**Volume per atom, formation energy and density of crystals of space group P6/mmm that contain tin**

For 6 crystals of space group P6/mmm that contain tin, the volume per atom, formation energy and density were calculated with PBEsol using GPAW, and the results are collected below. Unlike the other columns, the mean atomic mass is not computed but simply read off from the formula.

\begin{tabular}{lrrrr}
\hline
crystal & volume per atom (Å³) & formation energy (eV/atom) & mean atomic mass (u) & density (g/cm³) \\
\hline
IrSn & 19.5 & -0.17 & 155 & 13.21 \\
Hf4Sn3 & 21.5 & -0.14 & 153 & 11.81 \\
RhSn & 19.2 & -0.48 & 111 & 9.58 \\
CoSn & 16.4 & -0.17 & 89 & 9.00 \\
FeSn & 17.1 & -0.07 & 87 & 8.46 \\
CuSn & 18.7 & 0.03 & 91 & 8.07 \\
\hline
\end{tabular}

- The volume per atom mostly rises along with the mean atomic mass.
- It does not hold for IrSn and Hf4Sn3. Here the crystal with the higher mean atomic mass, IrSn (155 u against 153 u), is also the one whose volume per atom is smaller (19.5 Å³ against 21.5 Å³).
- Hf4Sn3 has the largest volume per atom in the table, at 21.5 Å³, and CoSn the smallest, at 16.4 Å³.